**Band gaps of crystals of three elements**

With GPAW 26.7.0, the band gaps were computed at the HSE06@PBE level for 15 crystals of three elements, which are collected in the following table. Relaxed structures from PBEsol served as input for the calculations reported here. The mean atomic mass is not a calculated result but follows directly from the chemical formula.

\begin{tabular}{lrrr}
\hline
crystal & structure & band gap (eV) & mean atomic mass (u) \\
\hline
CsK3I4 & Pm-3m & 4.70 & 95 \\
Ba3SrCl8 & Pm-3m & 6.42 & 65 \\
Hf3SnO8 & Pmm2 & 4.46 & 65 \\
Al3InAs4 & I-42m & 2.10 & 62 \\
NbBiO4 & P-4m2 & 2.18 & 61 \\
KBr2Cl & P4/mmm & 2.76 & 59 \\
Sr6GaN5 & P6\_3/mcm & 1.26 & 55 \\
Hf3Si3N8 & P-6 & 3.54 & 52 \\
Hf3Si3N8 & C2 & 2.96 & 52 \\
Ba2Nb2O7 & Cmc2\_1 & 4.52 & 52 \\
SrSnO3 & Imma & 3.40 & 51 \\
NaSbO3 & R-3 & 4.53 & 39 \\
Na3Cl2F & I4/mmm & 6.36 & 26 \\
Li8TeO3 & Pm-3m & 2.84 & 19 \\
Al2BN3 & P3m1 & 4.33 & 18 \\
\hline
\end{tabular}

The largest band gap in the table is found for Ba3SrCl8 (6.42 eV), the smallest for Sr6GaN5 (1.26 eV). Within this set of crystals, the mean atomic mass cannot be inferred from the band gap, since no clear connection between the two is present. Although the band gap is almost equal for Ba3SrCl8 and Na3Cl2F, at 6.42 eV and 6.36 eV, the mean atomic mass differs markedly: 65 u for Ba3SrCl8 against 26 u for Na3Cl2F.